**Crystals that contain phosphorus: densities of states near the Fermi level**

Below are 7 crystals that contain phosphorus. We calculated their densities of states near the Fermi level with LAK, using VASP. Structure relaxation was a separate step. It used another method, PBE. The column with mean atomic mass is not a result of the calculations. It follows directly from the formula.

```
crystal            DOS within 0.2 eV of the Fermi level (states/eV per atom)  mean atomic mass (u)
TaNb2P3 (P-3m1)                                                         0.68                 76.61
TaNb2P3 (Immm)                                                          0.62                 76.61
Al2Sb2AsP3 (Amm2)                                                       0.33                 58.17
Zn2GeSbP (P4mm)                                                         0.31                 71.22
Au2PTe3I2 (Pm)                                                          0.30                132.69
Na4PNF2 (P3m1)                                                          0.19                 21.87
Sr2LaTaP4 (C2/m)                                                        0.09                 77.37
```

The density of states near the Fermi level is highest for TaNb2P3 (P-3m1) (0.68 states/eV per atom) and lowest for Sr2LaTaP4 (0.09 states/eV per atom). Plot density of states near the Fermi level against mean atomic mass for these crystals. The points show no clear pattern. TaNb2P3 (P-3m1) and Sr2LaTaP4 have almost the same mean atomic mass, 76.61 u and 77.37 u. Their density of states near the Fermi level differs clearly: 0.68 states/eV per atom for TaNb2P3 (P-3m1), 0.09 states/eV per atom for Sr2LaTaP4.